Each row is one of 12 films with (10-10) faces. The surface energy and mean nearest-neighbour distance come from calculations with PET-MAD-S 1.6. The program was UPET.

```
crystal,crystal structure,film,surface energy (J/m²),mean nearest-neighbour distance (Å)
Hf2TiC3(10-10),P-3m1,8.3 Å,4.061,2.121
TaNb2N3(10-10),R32,7.3 Å,3.367,2.137
HfTi2N3(10-10),P-3m1,5.4 Å,2.921,1.963
TaN(10-10),P-62m,12.0 Å,2.861,2.083
Ti3Be2Ga(10-10),P-3m1,3.7 Å,2.289,2.386
AlAgO2(10-10),R-3m,5.0 Å,1.668,1.838
Pd2Si(10-10),P-62m,22.4 Å,1.625,2.443
AlCd(10-10),R-3m,6.0 Å,0.650,2.872
Mg2Pb(10-10),CdI2 type,8.8 Å,0.558,3.040
InAs(10-10),wurtzite,7.5 Å,0.494,2.595
Ga6Sb3AsP2(10-10),P31m,18.7 Å,0.450,2.443
RbZnBr3(10-10),P6_3/mmc,19.1 Å,0.117,2.807
```

Of all the crystals here, Mg2Pb(10-10) has the largest mean nearest-neighbour distance: 3.040 Å. At the other end sits AlAgO2(10-10), with 1.838 Å. Here surface energy and mean nearest-neighbour distance mostly move in opposite directions. A higher surface energy usually comes with a smaller mean nearest-neighbour distance. TaNb2N3(10-10) and AlAgO2(10-10) break the pattern. With 3.367 J/m² against 1.668 J/m², TaNb2N3(10-10) has the higher surface energy. Its mean nearest-neighbour distance of 2.137 Å is larger than the 1.838 Å of AlAgO2(10-10).